Formation energy and degree of spin polarisation near the Fermi level across a set of crystals of space group Pmm2

Using GPAW with PBEsol, the formation energy and degree of spin polarisation near the Fermi level were calculated for 6 crystals of space group Pmm2, and the results are gathered in the table. Only the mean atomic mass is not computed here. It is fixed by the formula of each crystal.

```json
[
  {"crystal": "TiAlAg6", "formation energy (eV/atom)": -0.0163, "mean atomic mass (u)": 90.3, "degree of spin polarisation (%)": 8},
  {"crystal": "CoNiSiGe", "formation energy (eV/atom)": -0.3662, "mean atomic mass (u)": 54.6, "degree of spin polarisation (%)": 33},
  {"crystal": "ScTiSb2O6", "formation energy (eV/atom)": -2.1666, "mean atomic mass (u)": 43.2, "degree of spin polarisation (%)": 54},
  {"crystal": "Ni3Ir", "formation energy (eV/atom)": 0.0516, "mean atomic mass (u)": 92.1, "degree of spin polarisation (%)": 40},
  {"crystal": "CoAg3", "formation energy (eV/atom)": 0.3273, "mean atomic mass (u)": 95.6, "degree of spin polarisation (%)": 72},
  {"crystal": "VSn2SbO6", "formation energy (eV/atom)": -1.5119, "mean atomic mass (u)": 50.6, "degree of spin polarisation (%)": 57}
]
```

If we arrange the table by formation energy, the mean atomic mass values fall into exactly the same sequence. At one end of the range sits CoAg3, with a formation energy of 0.3273 eV/atom. At the other end is ScTiSb2O6, with −2.1666 eV/atom. Whether each of these crystals can be made is not something calculations like these reveal. Some of them exist only on paper.